# Calculated surface energy and mean nearest-neighbour distance for films with (001) faces that contain chlorine

The table lists surface energy and mean nearest-neighbour distance for 7 films with (001) faces that contain chlorine. All values were calculated at the PET-OMAD-S level with UPET 0.3.1.

```
crystal	crystal structure	film	surface energy (J/m²)	mean nearest-neighbour distance (Å)
CsCl(001)	rock salt	3.4 Å	0.101	3.4445
Hg2P3Cl(001)	C2/c	3.7 Å	0.360	2.3492
AgCl(001)	rock salt	16.3 Å	0.183	2.6947
V2Cl(001)	C222	17.2 Å	3.975	2.3486
NaCl(001)	rock salt	11.2 Å	0.167	2.7809
KCl(001)	rock salt	12.5 Å	0.128	3.0994
RbCl(001)	rock salt	9.8 Å	0.109	3.2434
```

Ordering the table by surface energy gives the sequence obtained by mean nearest-neighbour distance, reversed, without exception. Among the crystals listed, surface energy is highest for V2Cl(001) and lowest for CsCl(001), with 3.975 J/m² and 0.101 J/m² respectively.